Calculated ionisation energy, electron affinity and minimum direct gap for films with (001) faces that contain oxygen

Here we compare ionisation energy, electron affinity and minimum direct gap for 13 films with (001) faces that contain oxygen. The values come from calculations with PBEsol, run in GPAW 26.7.0. The structures were relaxed beforehand with PBE, a different method.

| crystal | crystal structure | film | ionisation energy (eV) | electron affinity (eV) | minimum direct gap (eV) |
|---|---|---|---|---|---|
| WPbO4(001) | I4_1/a | 6.1 Å | 7.374 | 3.856 | 3.533 |
| MgSiO3(001) | C2/c | 9.9 Å | 6.187 | 3.362 | 2.948 |
| GeO2(001) | Pbcn | 4.8 Å | 7.720 | 4.891 | 2.829 |
| ZrTiO4(001) | – | 8 Å, O at the surface | 6.263 | 3.814 | 2.450 |
| Ba2SnO4(001) | I4/mmm | 13.4 Å | 3.738 | 1.432 | 2.390 |
| Ba2TiO4(001) | I4/mmm | 6.7 Å | 3.361 | 1.509 | 1.919 |
| TiO2(001) | I4_1/amd | 7.3 Å | 6.318 | 4.769 | 1.876 |
| AlGaO3(001) | C2/m | 22.4 Å | 7.062 | 5.562 | 1.677 |
| Ge3SO5(001) | – | 11 Å, S at the surface | 6.648 | 5.058 | 1.607 |
| Ba2PbO4(001) | I4/mmm | 20.1 Å | 4.061 | 2.851 | 1.279 |
| ZrGeSeO3(001) | – | 11 Å, Se at the surface | 4.776 | 4.584 | 0.656 |
| SrCuO2(001) | Cmcm | 8.0 Å | 3.987 | 3.453 | 0.534 |
| Si2Ge3O10(001) | – | 7 Å, Si at the surface | 7.431 | 7.074 | 0.403 |

In most cases, the electron affinity is larger when the ionisation energy is higher. This is a tendency, not a law. One exception is WPbO4(001) compared with TiO2(001). The ionisation energy of WPbO4(001) is higher (7.374 eV against 6.318 eV). Its electron affinity, 3.856 eV, is still smaller than the 4.769 eV of TiO2(001). Compare WPbO4(001) with Si2Ge3O10(001). Their ionisation energy values, 7.374 eV and 7.431 eV, nearly match. Their electron affinity values, 3.856 eV and 7.074 eV, clearly do not.